The table lists the effective electron mass, density and mean nearest-neighbour distance of 11 crystals that contain potassium, calculated with LDA in GPAW. The mean atomic mass column reflects the formula of each crystal, not a computed value. The calculations say nothing about whether each of these crystals can be made. Some of them exist only on paper.

| crystal | structure | electron mass (mₑ) | density (g/cm³) | mean nearest-neighbour distance (Å) | mean atomic mass (u) |
|---|---|---|---|---|---|
| KLiS | P4/nmm | 0.34 | 2.17 | 2.6857 | 26 |
| KNa2CuO2 | I4mm | 0.73 | 3.15 | 2.0750 | 30 |
| KTlH4N2 | Pm | 0.51 | 4.67 | 1.3971 | 34 |
| K2Li2TeS | Imma | 0.28 | 2.91 | 2.7814 | 42 |
| K2TeCl6 | Fm-3m | 0.43 | 3.00 | 2.7153 | 46 |
| KTaO3 | cubic perovskite | 0.38 | 7.24 | 2.1370 | 54 |
| KTlTeCl6 | F-43m | 0.42 | 4.21 | 2.7134 | 65 |
| K4I2BrCl | Cm | 0.34 | 3.17 | 3.1734 | 66 |
| K2Te | antifluorite | 0.28 | 2.75 | 3.4303 | 69 |
| KBiS2 | R-3m | 0.23 | 5.08 | 2.8836 | 78 |
| K2Pb2Se5 | C2/c | 0.17 | 6.06 | 2.7909 | 99 |

KNa2CuO2 tops the table in effective electron mass with 0.73 mₑ. K2Pb2Se5 sits at the bottom with 0.17 mₑ. A larger effective electron mass usually goes with a smaller mean nearest-neighbour distance in this set. K2Te and K2Pb2Se5 go the other way. K2Te has the larger effective electron mass, 0.28 mₑ against 0.17 mₑ, and still its mean nearest-neighbour distance is larger, 3.4303 Å against 2.7909 Å. KLiS and K2TeCl6 form another counterexample. K2TeCl6 carries the larger effective electron mass of the two, 0.43 mₑ to 0.34 mₑ, yet K2TeCl6 ends up with a larger mean nearest-neighbour distance, 2.7153 Å versus 2.6857 Å.